### Formation energy and density of states near the Fermi level for a set of crystals that contain carbon

The following table contains calculated values of the formation energy and density of states near the Fermi level for 12 crystals that contain carbon. The calculations were carried out in Quantum ESPRESSO with PBE. The mean atomic mass is determined by the formula alone and does not come from the calculations.

```
crystal     structure  formation energy (eV/atom)  DOS within 0.2 eV of the Fermi level (states/eV per atom)  mean atomic mass (u)
Al3C2F          P-4m2                      -0.278                                                       0.14                 20.66
GeSnC8            R3m                       1.109                                                       0.13                 28.74
Ti3NbC4          R-3m                      -0.852                                                       0.26                 35.57
Al2Mo2CN3        P3m1                      -0.260                                                       0.33                 37.49
LaNi2B2C       I4/mmm                      -0.465                                                       0.39                 48.32
Ag2BC2         I4/mmm                       1.169                                                       0.36                 50.11
Hf2Ti3C2N3       Imm2                      -1.407                                                       0.35                 56.66
Ge3C              R3m                       0.560                                                       0.15                 57.48
In2CO           P-6m2                      -0.069                                                       0.13                 64.41
VWCN             P3m1                      -0.572                                                       0.20                 65.20
ScAuC2         P4/nmm                       0.250                                                       0.34                 66.49
Ta2NbC3        I4/mmm                      -0.650                                                       0.29                 81.81
```

Within this table, the formation energy gives no clear indication of the density of states near the Fermi level.